# Net spin moment per atom, formation energy and volume per atom for a set of crystals of space group Fm-3m that contain carbon

For this exercise I calculated the net spin moment per atom, formation energy and volume per atom of 12 crystals of space group Fm-3m that contain carbon with PBE, running VASP 6.6.1, and collected the results in the table below. The mean atomic mass in the table is not a result of the calculations. It follows from the formula alone.

| crystal | net moment per atom (μB) | mean atomic mass (u) | formation energy (eV/atom) | volume per atom (Å³) |
|---|---|---|---|---|
| La6V23C | 0.000 | 67 | 0.33 | 17.15 |
| Nb2Fe21C6 | 1.254 | 49 | -0.02 | 10.08 |
| Co21Mo2C6 | 0.589 | 52 | 0.06 | 9.54 |
| Fe8Ni15C6 | 0.653 | 48 | 0.10 | 9.57 |
| Cr3Ir20C6 | 0.194 | 140 | 0.58 | 12.78 |
| TlCo22C6 | 0.883 | 54 | 0.24 | 9.78 |
| Cr22WC6 | 0.000 | 48 | -0.04 | 10.25 |
| Fe12Ni11C6 | 0.893 | 48 | 0.11 | 9.66 |
| La6Mn23C | 1.116 | 70 | 0.29 | 15.35 |
| Mn21As2C6 | 0.655 | 47 | -0.06 | 9.85 |
| V2Co21C6 | 0.592 | 49 | 0.01 | 9.40 |
| Mn20Mo3C6 | 0.531 | 50 | -0.06 | 9.98 |

On the whole, formation energy rises with mean atomic mass in this table, though not in every case. There are exceptions, such as Mn20Mo3C6 and Fe8Ni15C6: Mn20Mo3C6 has the higher mean atomic mass (50 u against 48 u), yet its formation energy is lower (-0.06 eV/atom against 0.10 eV/atom).